The table lists maximum zone-centre phonon frequency without LO shift, static permittivity and electronic permittivity for 10 crystals of space group R-3m, all calculated with r2SCAN in the unnamed code.

```
crystal,"max. phonon at Γ, no LO shift (cm⁻¹)",static relative permittivity,electronic relative permittivity
Cs4TiGeCl12,355.5,5.6,2.88
Cs4HfGeCl12,325.0,5.5,2.75
KLuS2,286.4,10.9,4.53
ScGaN2,659.0,44.2,8.05
MgS2,522.4,8.3,5.38
AgGaS2,402.2,12.3,7.36
ZrSi5N8,950.6,22.8,5.88
BaSrTe2,133.0,11.0,5.34
LiAlO2,732.9,11.0,2.91
ScAlN2,702.2,29.7,7.13
```

As a rule, a higher electronic permittivity goes with a higher static permittivity in this table. Against the trend, the static permittivity of MgS2 (8.3) is lower than that of LiAlO2 (11.0), even though the electronic permittivity of MgS2 is higher, 5.38 against 2.91.